I ran r2SCAN calculations in VASP 6.6.1 for 15 crystals of space group P4/mmm that contain silicon, and the table gives their density and volume per atom. The mean atomic mass column is derived from the formulas, not from the calculations.

```
crystal	mean atomic mass (u)	density (g/cm³)	volume per atom (Å³)
TaPtSi2	108.0	12.35	14.527
Ba6SiGeO2	95.7	5.14	30.919
TaRu3Si2	90.1	11.10	13.470
Ta3Si5	85.4	9.50	14.930
HfTiRu4Si4	74.3	8.13	15.169
Sr6SiGeO2	65.8	4.25	25.708
CuRuSi2	55.2	7.23	12.680
ZnCo2Si	52.8	8.10	10.834
HfSiO4	45.1	8.03	9.329
FeRuSi4	44.9	5.59	13.319
NiSi	43.4	6.59	10.930
Cr5AlSi4	39.9	5.35	12.385
FeNiSi4	37.8	4.93	12.739
Ca6SiGeO2	37.3	2.96	20.909
ZrSiGe2O6	36.1	5.09	11.752
```

- The density and the mean atomic mass tend to move together in this set: crystals with a higher density usually have a higher mean atomic mass.
- ZnCo2Si does not follow this: its density is higher than that of Ba6SiGeO2 (8.10 g/cm³ against 5.14 g/cm³), yet its mean atomic mass is lower (52.8 u against 95.7 u).
- Ba6SiGeO2 is the less dense of the two even though its atoms are heavier. They take up more room, 30.919 Å³ per atom against 10.834 Å³ for ZnCo2Si, and this is what decides it.
- Along Ca6SiGeO2 2.96 g/cm³, Sr6SiGeO2 4.25 g/cm³, Ba6SiGeO2 5.14 g/cm³, where one element moves down its group, the density rises step by step.

The calculations here do not establish that each crystal can be made. A few of them exist only on paper.